Films that contain aluminium and their calculated band gap and ionisation energy

For 6 films that contain aluminium, the band gap and ionisation energy were computed at the PBE+D2 level with Quantum ESPRESSO 7.5. The results are collected in the table. The geometries used here had been relaxed with PBEsol.

| crystal | crystal structure | film | band gap (eV) | ionisation energy (eV) |
|---|---|---|---|---|
| NaLiAl2O4(010) | C2/m | 7.1 Å | 3.122 | 5.3 |
| AlN(10-10) | wurtzite | 8.1 Å | 2.557 | 5.6 |
| Al3P2N(11-20) | P3m1 | 7.2 Å | 1.576 | 5.5 |
| Al2SbP(11-20) | R3m | 8.2 Å | 0.891 | 5.1 |
| Al2SbAs(11-20) | P3m1 | 10.4 Å | 1.050 | 5.0 |
| AlSb(10-10) | wurtzite | 15.1 Å | 0.973 | 4.8 |

Crystals with a larger band gap tend to have a higher ionisation energy as well. This tendency is not followed by NaLiAl2O4(010) and AlN(10-10). Although NaLiAl2O4(010) has the larger band gap (3.122 eV against 2.557 eV), its ionisation energy is lower (5.3 eV against 5.6 eV). When the 3 crystals that contain antimony are taken separately, their mean ionisation energy is 5.0 eV, against 5.5 eV for all others. The highest ionisation energy in the table is found for AlN(10-10) (5.6 eV), the lowest for AlSb(10-10) (4.8 eV).